# Table of formation energy, minimum optical phonon frequency and volume per atom for crystals that contain cobalt

Below are 9 crystals that contain cobalt with their formation energy, minimum optical phonon frequency and volume per atom. The values come from calculations with SevenNet-l3i5, run in SevenNet 0.13.0.

| crystal | formation energy (eV/atom) | min. optical phonon at Γ (cm⁻¹) | volume per atom (Å³) |
|---|---|---|---|
| CoPdPt2Si4 (Pm) | −0.613 | 32.0 | 14.39 |
| CoNiIrSi6 (I4mm) | −0.475 | 90.8 | 13.84 |
| CoNiB2 (Pmn2_1) | −0.334 | 138.4 | 7.94 |
| NbCo3Ru3Mo (Pm) | −0.093 | 65.1 | 13.34 |
| CoNiMoSi6 (I4mm) | −0.386 | 122.8 | 14.03 |
| FeCo2Ni (P-6m2) | 0.045 | 116.6 | 10.67 |
| CoNiPt2 (Pmmm) | −0.116 | 80.1 | 13.43 |
| Co5Ir (Amm2) | 0.009 | 54.9 | 11.63 |
| NbCoSi (half-Heusler) | −0.497 | 216.6 | 15.15 |

Of these crystals, FeCo2Ni has the highest formation energy, at 0.045 eV/atom. CoPdPt2Si4 has the lowest formation energy, at −0.613 eV/atom. The volume per atom and the formation energy tend to run opposite. A larger volume per atom usually comes with a lower formation energy. One exception is NbCo3Ru3Mo against CoNiB2. NbCo3Ru3Mo has the larger volume per atom (13.34 Å³ against 7.94 Å³), but its formation energy is higher: −0.093 eV/atom against −0.334 eV/atom. The 4 crystals that contain silicon have a mean formation energy of −0.493 eV/atom. The rest average −0.098 eV/atom.